Calculated formation energy, volume per atom and density of states near the Fermi level for crystals that contain tellurium

None of the numbers in this table were measured. They are the formation energy, volume per atom and density of states near the Fermi level of 14 crystals that contain tellurium, computed with LDA in SIESTA 5.4.2. Only the mean atomic mass does not come from the calculations, since it is determined by the formula.

```
crystal              formation energy (eV/atom)  volume per atom (Å³)  mean atomic mass (u)  DOS within 0.2 eV of the Fermi level (states/eV per atom)
ZrNbTeS3 (P3m1)                          −1.296                 20.59                 67.98                                                       0.72
TaSn2Te6 (P-3m1)                         −0.115                 28.18                131.55                                                       0.64
BiSbTe3 (Immm)                           −0.051                 31.57                142.71                                                       0.62
CdSiGe2Te5 (P3m1)                        −0.051                 25.80                102.64                                                       0.53
SnTeSe (P3m1)                            −0.224                 26.85                108.43                                                       0.51
Ni2SbTe2 (P6_3/mmc)                      −0.184                 19.97                 98.87                                                       0.50
AsTe3H (R-3)                              0.178                 23.02                 91.75                                                       0.50
VMoTeSe3 (P3m1)                          −0.580                 20.32                 85.23                                                       0.49
Ga2Pb2Te5 (P-3m1)                        −0.215                 28.53                132.43                                                       0.39
ScInGeTe4 (I-4m2)                        −0.462                 28.74                106.12                                                       0.39
Hg3TeS2 (I4/mmm)                         −0.355                 21.65                132.25                                                       0.38
PtTeSe (P3m1)                            −0.311                 21.72                133.88                                                       0.35
Si2Te (Cmcm)                              0.040                 24.84                 61.26                                                       0.23
TlCuTe2 (I-42d)                           0.024                 30.39                130.78                                                       0.10
```

The density of states near the Fermi level ranges from 0.10 states/eV per atom for TlCuTe2 up to 0.72 states/eV per atom for ZrNbTeS3. Knowing the density of states near the Fermi level of a crystal here tells us little about its formation energy.

Volumes calculated with LDA tend to be a little smaller than measured ones, so the densities come out a little high. A calculation of this sort does not reveal whether all of these crystals can be synthesised. Several may exist only on paper.